# Crystals that contain chlorine, calculated minimum direct gaps

Calculations with GLLB-SC in GPAW 26.7.0 gave the minimum direct gaps shown here. The set covers 6 crystals that contain chlorine. Before these calculations, the geometries were relaxed with r2SCAN+D3(BJ). The mean atomic mass is not a calculated result. It follows from the formula.

| crystal | structure | minimum direct gap (eV) | mean atomic mass (u) |
|---|---|---|---|
| SnCl4 | P-43m | 5.392 | 52 |
| NbCl3O | P-42_1m | 4.890 | 43 |
| AsCl3 | P2_12_12_1 | 6.246 | 45 |
| ScCl3 | R-3 | 6.493 | 38 |
| PCl3 | P6_3 | 6.391 | 34 |
| Zn3CdCl8 | R-3m | 6.510 | 49 |

- Top of the range in minimum direct gap: Zn3CdCl8, 6.510 eV. Bottom: NbCl3O, 4.890 eV.
- The minimum direct gap and the mean atomic mass show no clear relation in this table.
- Minimum direct gap: 6.493 eV for ScCl3, 6.510 eV for Zn3CdCl8. Mean atomic mass: 38 u and 49 u. Close in the first, clearly apart in the second.